# Electron affinity, band gap and mean nearest-neighbour distance of films that contain aluminium

Here we collect 11 films that contain aluminium. For each, the electron affinity, band gap and mean nearest-neighbour distance were calculated with LDA, using VASP 6.6.1.

\begin{tabular}{lrrrrr}
\hline
crystal & crystal structure & film & electron affinity (eV) & band gap (eV) & mean nearest-neighbour distance (Å) \\
\hline
AlN(10-10) & wurtzite & 8.0 Å & 3.29 & 2.60 & 1.81 \\
YAlO3(11-20) & P3m1 & 5.0 Å & 2.97 & 3.41 & 1.83 \\
LuScAlN3(010) & Imm2 & 6.8 Å & 3.38 & 0.48 & 2.13 \\
Al5AsP4(11-20) & R3m & 3.9 Å & 4.02 & 2.10 & 2.29 \\
AlP(10-10) & wurtzite & 13.3 Å & 4.20 & 1.62 & 2.32 \\
Al2AsP(11-20) & P3m1 & 5.9 Å & 4.71 & 1.04 & 2.35 \\
AlGa4As3P2(11-20) & R3m & 7.8 Å & 4.40 & 0.94 & 2.37 \\
Al2InAs3(100) & I-4m2 & 4.1 Å & 3.96 & 1.55 & 2.42 \\
Al2Ga2In2As5P(11-20) & – & 8 Å, P at the surface & 4.31 & 1.04 & 2.43 \\
AlAs(110) & zinc blende & 6.1 Å & 5.29 & 0.25 & 2.43 \\
AlIn2SbAs2(010) & Imm2 & 8.6 Å & 4.23 & 0.64 & 2.57 \\
\hline
\end{tabular}

There is a general tendency for the mean nearest-neighbour distance to be larger in crystals whose electron affinity is larger. Compare Al2AsP(11-20) with AlIn2SbAs2(010). Although the electron affinity of Al2AsP(11-20) (4.71 eV) is larger than that of AlIn2SbAs2(010) (4.23 eV), the mean nearest-neighbour distance of Al2AsP(11-20) (2.35 Å) is smaller than that of AlIn2SbAs2(010) (2.57 Å).